### Crystals of space group Cm: effective electron mass and minimum direct gap

For this exercise I calculated the effective electron mass and minimum direct gap of 9 crystals of space group Cm with PBE, running VASP, and collected the results in the table below. For the structures themselves I relied on a prior relaxation with PBEsol. Unlike the other columns, the mean atomic mass needs no calculation beyond the formula.

\begin{tabular}{lrrr}
\hline
crystal & electron mass (mₑ) & minimum direct gap (eV) & mean atomic mass (u) \\
\hline
GaInN2 & 0.071 & 0.504 & 53.14 \\
Sc2In2BN5 & 0.252 & 0.792 & 40.04 \\
Al2Ga2As3P & 0.093 & 1.072 & 56.14 \\
Si5SnC6 & 0.303 & 1.239 & 27.60 \\
Y2ScInN4 & 0.374 & 1.355 & 49.20 \\
Sc2AlIn2N5 & 0.572 & 1.935 & 41.66 \\
Sc2GaIn2N5 & 0.205 & 1.957 & 45.93 \\
YScAl4N6 & 0.790 & 2.802 & 27.15 \\
NaLi7O4 & 0.661 & 4.399 & 11.30 \\
\hline
\end{tabular}

As a rule, where the effective electron mass is larger, the minimum direct gap is larger too. Not every pair fits. The minimum direct gap of Si5SnC6 is smaller than that of Sc2GaIn2N5 (1.239 eV against 1.957 eV), although the effective electron mass of Si5SnC6 is larger (0.303 mₑ against 0.205 mₑ). Averaged over the 3 crystals that contain gallium, the effective electron mass is 0.123 mₑ, against 0.492 mₑ for the rest.